Results on mean nearest-neighbour distance, maximum atomic spin moment and density for crystals of four elements

So far, 7 crystals of four elements have been calculated with PBE in VASP 6.6.1, and their mean nearest-neighbour distance, maximum atomic spin moment and density are listed in the table.

| crystal | structure | mean nearest-neighbour distance (Å) | max. spin moment of an atom (μB) | density (g/cm³) |
|---|---|---|---|---|
| FeNiTeSe | P3m1 | 2.576 | 2.358 | 7.62 |
| MnCoNi4Pt2 | Pmm2 | 2.528 | 3.575 | 12.25 |
| Al4Co2NiRh | P4/mmm | 2.500 | 0.474 | 6.56 |
| MnFeCoNi9 | P4mm | 2.488 | 3.343 | 8.67 |
| Fe8Te6SeS | Amm2 | 2.424 | 1.933 | 6.05 |
| Fe3GeS4O | P-6m2 | 2.223 | 3.270 | 4.16 |
| GdTiSO2 | P4/mmm | 2.215 | 6.588 | 6.01 |

The largest mean nearest-neighbour distance in the table belongs to FeNiTeSe, at 2.576 Å, and the smallest to GdTiSO2, at 2.215 Å. In general, the density is higher where the mean nearest-neighbour distance is larger, with some exceptions. Against this trend, FeNiTeSe has a larger mean nearest-neighbour distance than MnCoNi4Pt2 (2.576 Å and 2.528 Å), but its density of 7.62 g/cm³ is lower than the 12.25 g/cm³ of MnCoNi4Pt2.

Calculations of this kind do not show whether all of these crystals can be made, and some exist only on paper.